We consider 11 crystals of two elements. Their shear modulus, transverse speed of sound and elastic constant C44 were computed in VASP 6.6.1 at the r2SCAN level and are listed below.

| crystal | structure | shear modulus (GPa) | transverse speed of sound (km/s) | C44 (GPa) |
|---|---|---|---|---|
| Si3C | P3m1 | 74.9 | 5.25 | 78 |
| GeC | P3m1 | 161.7 | 5.24 | 140 |
| NbSi2 | P6_422 | 152.7 | 5.19 | 145 |
| WN2 | P6_3/mmc | 240.9 | 4.42 | 239 |
| WSi2 | P6_222 | 165.0 | 4.07 | 155 |
| SnC | P6_3mc | 93.9 | 3.73 | 80 |
| TiAs | rock salt | 70.8 | 3.47 | 49 |
| RuGe2 | I4/mcm | 79.5 | 3.01 | 76 |
| ScCu | CsCl type | 42.8 | 2.84 | 51 |
| YCu | CsCl type | 36.2 | 2.44 | 37 |
| TaW | CsCl type | 65.7 | 1.91 | 56 |

Crystals with a higher elastic constant C44 tend to have a higher shear modulus as well. The rule is not strict. Si3C is an exception. Its elastic constant C44 is higher than that of RuGe2 (78 GPa against 76 GPa). Yet its shear modulus, 74.9 GPa, is lower than that of RuGe2, 79.5 GPa. The mean shear modulus is 157.2 GPa among the 3 crystals that contain tungsten. It is 89.1 GPa among all other entries.